Table of maximum gap near the Fermi level and change in volume per atom for 8 zinc-doped crystals. The calculations were done in tblite with GFN1-xTB.

```
crystal   crystal structure                      defect  max. gap near the Fermi level (eV)  change in volume (%)
BN                 wurtzite  Zn-doped, cell of 48 atoms                                8.90                 3.207
BP                 wurtzite  Zn-doped, cell of 72 atoms                                2.14                 2.024
CuAg3Cl4              P-43m  Zn-doped, cell of 32 atoms                                1.85                 0.470
Ag4Br3Cl              Pm-3m  Zn-doped, cell of 32 atoms                                1.32                 0.169
Ag3Br2Cl              P-3m1  Zn-doped, cell of 24 atoms                                1.17                 0.433
BAs             zinc blende  Zn-doped, cell of 32 atoms                                0.97                 3.966
GaB4P2N3                R3m  Zn-doped, cell of 40 atoms                                0.82                −0.222
GaB5As6                Pmm2  Zn-doped, cell of 24 atoms                                0.22                 4.848
```

Of all crystals in the table, Zn-doped BN has the largest maximum gap near the Fermi level (8.90 eV) and Zn-doped GaB5As6 the smallest maximum gap near the Fermi level (0.22 eV). There is no obvious pattern linking change in volume per atom to maximum gap near the Fermi level among these crystals.